### Computed minimum direct gaps in crystals that contain gallium

The minimum direct gaps shown below were computed for 10 crystals that contain gallium using PBEsol0 in VASP 6.6.1. Before these calculations, the crystal structures had been relaxed with r2SCAN. Note that the mean atomic mass is determined by the composition, not by the calculations.

| crystal | structure | mean atomic mass (u) | minimum direct gap (eV) |
|---|---|---|---|
| AlGa4P4N | R3m | 44.38 | 1.544 |
| GaIn3N4 | P3m1 | 58.78 | 1.627 |
| Ga2BSbAs2 | P3m1 | 70.31 | 2.035 |
| Al4Ga3InN8 | Cm | 34.00 | 4.034 |
| AlGaAg2O4 | P-3m1 | 47.06 | 4.497 |
| Sc3Al3Ga2N8 | Cmm2 | 29.21 | 4.515 |
| YScGa4N6 | Cm | 41.40 | 4.556 |
| YAl4Ga3N8 | Cm | 32.38 | 4.563 |
| ScAl4Ga3N8 | Cm | 29.63 | 5.044 |
| Sc3GaO6 | R3 | 30.06 | 6.978 |

On the whole, the minimum direct gap is smaller where the mean atomic mass is higher, although the trend is not strict. Among the departures from this tendency is Ga2BSbAs2. Its mean atomic mass of 70.31 u exceeds the 44.38 u of AlGa4P4N, whereas its minimum direct gap (2.035 eV) is larger than the 1.544 eV found for AlGa4P4N.

The comparison of YAl4Ga3N8 with Sc3Al3Ga2N8 gives a further case of this kind. With a mean atomic mass of 32.38 u, YAl4Ga3N8 lies above Sc3Al3Ga2N8 at 29.21 u, and still its minimum direct gap (4.563 eV) is larger than that of Sc3Al3Ga2N8 (4.515 eV). For the 4 entries that contain scandium, the mean minimum direct gap comes to 5.273 eV. The other entries average 3.050 eV.